For 6 crystals that contain oxygen, we calculated the effective electron mass, band gap, minimum optical phonon frequency and volume per atom using rev-vdW-DF2 as implemented in VASP 6.6.1, and the results are collected here.

```
crystal  structure  electron mass (mₑ)  band gap (eV)  min. optical phonon at Γ (cm⁻¹)  volume per atom (Å³)
MgPbO2      P4/nmm                 0.4            1.8                            -92.8                  18.3
HgO           Pnma                 1.1            1.0                             36.1                  16.7
PbZrO3        P4mm                 0.3            2.2                            -54.1                  14.7
MgGeO3        P4mm                 0.2            1.3                            -68.3                  11.4
NbBO4         Cmmm                 0.8            0.9                           -637.0                   9.5
NiH2O2       P-3m1                 1.5            0.9                            314.2                   7.6
```

The volume per atom and the band gap broadly rise together: where the volume per atom is larger, the band gap is mostly larger. For MgPbO2 and PbZrO3 the pattern is reversed: MgPbO2 leads in volume per atom (18.3 Å³ against 14.7 Å³), yet its band gap is smaller (1.8 eV against 2.2 eV). The volume per atom is largest for MgPbO2 (18.3 Å³) and smallest for NiH2O2 (7.6 Å³).

Following common practice, imaginary phonon frequencies appear as negative numbers in the table. Their presence means the structure, as given, is not stable.